### Data set on crystals of three elements: mean nearest-neighbour distance and transverse speed of sound

In the table, 13 crystals of three elements are listed together with their mean nearest-neighbour distance and transverse speed of sound, obtained from PBEsol calculations performed in Quantum ESPRESSO.

\begin{tabular}{lrrr}
\hline
crystal & structure & mean nearest-neighbour distance (Å) & transverse speed of sound (km/s) \\
\hline
Cu3AgI4 & P-43m & 2.606 & 1.450 \\
K3AgBr4 & Pm-3m & 3.147 & 1.589 \\
K8Se3S & Pm-3m & 3.224 & 2.004 \\
NaLi3Te2 & Pn-3m & 2.904 & 2.033 \\
Mg2AuAs & Heusler & 2.876 & 2.172 \\
CaPbSe2 & P4/mmm & 2.997 & 2.190 \\
Ca3Te2Se & P-6m2 & 3.071 & 2.419 \\
CuSbN2 & I-42d & 2.042 & 2.474 \\
NbGaPt & half-Heusler & 2.595 & 2.554 \\
NbRhGe & half-Heusler & 2.559 & 2.941 \\
Zr3InN4 & Pm-3m & 2.297 & 3.878 \\
GaAlN2 & I-42d & 1.907 & 4.854 \\
MgSiN2 & I-42d & 1.840 & 5.528 \\
\hline
\end{tabular}

Of the crystals listed, K8Se3S has the largest mean nearest-neighbour distance, 3.224 Å, and MgSiN2 has the smallest mean nearest-neighbour distance, 1.840 Å. The transverse speeds of sound roughly run against the mean nearest-neighbour distances, with the lower transverse speeds of sound found mostly among the crystals of larger mean nearest-neighbour distance. Compare Ca3Te2Se and Cu3AgI4: the mean nearest-neighbour distance is larger for Ca3Te2Se (3.071 Å against 2.606 Å), whereas the transverse speed of sound of Ca3Te2Se is higher (2.419 km/s against 1.450 km/s). This does not follow the tendency.